For 9 selenium vacancies in crystals that contain selenium, the outward shift of the neighbours and gap between filled and empty levels were obtained from r2SCAN calculations in VASP and are collected in the following table.

```
crystal,crystal structure,defect,mean outward shift of neighbours (Å),gap between filled and empty levels (eV)
ZrHf2Se6,–,"Se vacancy (next to 3 Hf), sheet, cell of 26 atoms",0.34,0.00
Ge2Sb2Se5,–,"Se vacancy (next to 3 Ge and 3 Sb), sheet, cell of 35 atoms",-0.04,0.00
Pb2TeSe,P4mm,"Se vacancy, cell of 31 atoms",-0.05,0.00
PbSe,rock salt,"Se vacancy, cell of 31 atoms",-0.07,0.00
GeSnTeSe,R3m,"Se vacancy, cell of 27 atoms",-0.10,0.09
K2Se3,Cmc2_1,"Se vacancy (5-fold site), cell of 29 atoms",-0.55,0.80
ZnCd2TeSe2,P3m1,"Se vacancy (next to 3 Cd and 1 Zn), cell of 23 atoms",-0.12,1.49
Zn2Cd2Se3S,Pm,"Se vacancy (site 3 of 3), cell of 31 atoms",-0.07,1.71
MgZnCd4Se6,Cm,"Se vacancy (site 5 of 6), cell of 35 atoms",-0.33,1.87
```

A tendency for the outward shift of the neighbours to be smaller in crystals whose gap between filled and empty levels is larger can be seen in the table. Contrary to this tendency, the Se vacancy in Zn2Cd2Se3S has a larger gap between filled and empty levels than the Se vacancy in K2Se3 (1.71 eV against 0.80 eV), while its outward shift of the neighbours is larger (-0.07 Å against -0.55 Å).